For 9 crystals of three elements we compute the maximum atomic spin moment, density of states near the Fermi level and degree of spin polarisation near the Fermi level with PBEsol in SIESTA 5.4.2. The table gives the values.

| crystal | max. spin moment of an atom (μB) | DOS within 0.2 eV of the Fermi level (states/eV per atom) | degree of spin polarisation (%) |
|---|---|---|---|
| SrCo2P2 (I4/mmm) | 0.3 | 0.752 | 24.7 |
| NiAgRh2 (I4/mmm) | 0.6 | 1.432 | 3.0 |
| BaMoS3 (P6_3/mmc) | 1.0 | 0.411 | 65.9 |
| Cr2AlAs (P2_1) | 1.3 | 0.854 | 15.4 |
| BaFeO3 (P6_3/mmc) | 1.7 | 0.297 | 100.0 |
| Co2Cu4Pt (R3m) | 1.7 | 0.772 | 57.4 |
| CaTaFe4 (F-43m) | 1.8 | 0.692 | 15.7 |
| ZnFeO2 (P4/mmm) | 2.7 | 0.440 | 56.1 |
| Mn3Zn4Cu (Cmmm) | 2.8 | 0.657 | 51.8 |

In most cases a higher density of states near the Fermi level comes with a lower degree of spin polarisation near the Fermi level. A case that does not fit is the comparison of Co2Cu4Pt (density of states near the Fermi level 0.772 states/eV per atom, degree of spin polarisation near the Fermi level 57.4 %) with CaTaFe4 (density of states near the Fermi level 0.692 states/eV per atom, degree of spin polarisation near the Fermi level 15.7 %), where the higher density of states near the Fermi level is accompanied by a higher degree of spin polarisation near the Fermi level. The largest value of the density of states near the Fermi level belongs to NiAgRh2 (1.432 states/eV per atom) and the smallest to BaFeO3 (0.297 states/eV per atom).